Mean nearest-neighbour distance and transverse speed of sound for a set of crystals that contain lutetium

The table below gives mean nearest-neighbour distance and transverse speed of sound for 7 crystals that contain lutetium, calculated with PBE using VASP.

```
crystal    structure  mean nearest-neighbour distance (Å)  transverse speed of sound (km/s)
LuN        rock salt                                2.376                              3.53
LuAlGa2O6         R3                                1.958                              3.37
LuAl2BiO6         R3                                1.986                              3.33
Lu2InN3         Immm                                2.349                              3.23
LuS        rock salt                                2.689                              2.21
La2LuYO6        P3m1                                2.337                              1.90
LaLuSO2         P3m1                                2.240                              1.68
```

The largest mean nearest-neighbour distance here is that of LuS, 2.689 Å, and the smallest is that of LuAlGa2O6, 1.958 Å. Sorting by transverse speed of sound does not put the crystals in any recognisable order of mean nearest-neighbour distance.